This table holds the effective electron mass and minimum direct gap of 10 crystals of three elements, calculated with r2SCAN in GPAW.

\begin{tabular}{lrrr}
\hline
crystal & structure & electron mass (mₑ) & minimum direct gap (eV) \\
\hline
CsPbBr3 & Pnma & 0.71 & 3.4 \\
TiGeO4 & P312 & 1.91 & 4.6 \\
SnCO4 & P321 & 0.39 & 1.5 \\
WSnO5 & C2 & 1.30 & 2.8 \\
Si11GeN16 & P1 & 0.61 & 5.1 \\
Zr3HfO8 & C2/m & 0.90 & 4.2 \\
SnSiO4 & P-6m2 & 0.58 & 3.6 \\
CdSnF6 & R-3 & 0.53 & 4.8 \\
SrBrF & P4/nmm & 0.52 & 5.9 \\
NaCuO & I4/mmm & 0.64 & 1.7 \\
\hline
\end{tabular}

The effective electron mass ranges from 0.39 mₑ for SnCO4 to 1.91 mₑ for TiGeO4. Set side by side, the effective electron masses and minimum direct gaps of these crystals show no clear pattern.